**Work function, surface energy and density of states near the Fermi level across a set of films with (001) faces**

The entries of the following table give the work function, surface energy and density of states near the Fermi level of 8 films with (001) faces, as computed with PBEsol in Quantum ESPRESSO 7.5.

| crystal | crystal structure | film | work function (eV) | surface energy (J/m²) | DOS within 0.2 eV of the Fermi level (states/eV per atom) |
|---|---|---|---|---|---|
| Y(001) | fcc | 7.5 Å | 2.93 | 1.1 | 2.45 |
| BaSi(001) | Cmcm | 6.1 Å | 2.68 | 0.7 | 1.10 |
| ZrNi(001) | Cmcm | 8.0 Å | 3.98 | 2.1 | 0.91 |
| W2C(001) | Pbcn | 7.8 Å | 4.05 | 3.8 | 0.62 |
| CoSb2(001) | P2_1/c | 8.6 Å | 4.55 | 1.0 | 0.58 |
| AgF(001) | rock salt | 12.2 Å | 5.56 | 0.3 | 0.45 |
| RuO2(001) | rutile | 10.8 Å | 4.38 | 2.0 | 0.44 |
| Al(001) | fcc | 6.0 Å | 4.40 | 1.1 | 0.38 |

On the whole, the work function runs against the density of states near the Fermi level, with crystals of higher density of states near the Fermi level mostly showing a smaller work function. A counterexample is provided by CoSb2(001), whose density of states near the Fermi level of 0.58 states/eV per atom is higher than the 0.44 states/eV per atom of RuO2(001), while its work function of 4.55 eV is larger than that of RuO2(001), which is 4.38 eV. Of the crystals listed, Y(001) has the highest density of states near the Fermi level (2.45 states/eV per atom), while the lowest density of states near the Fermi level belongs to Al(001) (0.38 states/eV per atom).